**Computed lattice parameter a, Debye temperature and elastic constant C44 in crystals of the Cu3Au type**

For 8 crystals of the Cu3Au type I calculated the lattice parameter a, Debye temperature and elastic constant C44 with r2SCAN+rVV10, using the unnamed plane-wave code, and the following table sets out the results. The mean atomic mass in the table is not a result of the calculations. It follows directly from the formula.

```
crystal   a (Å)  elastic Debye temperature (K)  mean atomic mass (u)  C44 (GPa)
TaIr3    3.8874                         446.83                189.40     284.04
HfIr3    3.9296                         388.66                188.79     232.30
FeCo3    3.5245                         429.42                 58.16     141.36
Co3W     3.5548                         523.70                 90.16     218.26
Mg3Cd    4.4032                         268.79                 46.33      26.93
FeIr3    3.7988                         406.89                158.13     221.97
Mg3Al    4.3511                         447.51                 24.97      32.25
NbIr3    3.8888                         468.17                167.39     273.86
```

If we sort the table by elastic constant C44, Mg3Cd comes at one end with 26.93 GPa and TaIr3 at the other with 284.04 GPa. Where the mean atomic mass is higher, the elastic constant C44 is mostly higher as well. Compare HfIr3 and NbIr3. The mean atomic mass is 188.79 u for HfIr3 and 167.39 u for NbIr3, the elastic constant C44 232.30 GPa and 273.86 GPa. Here the crystal with the higher mean atomic mass has the lower elastic constant C44, contrary to the trend.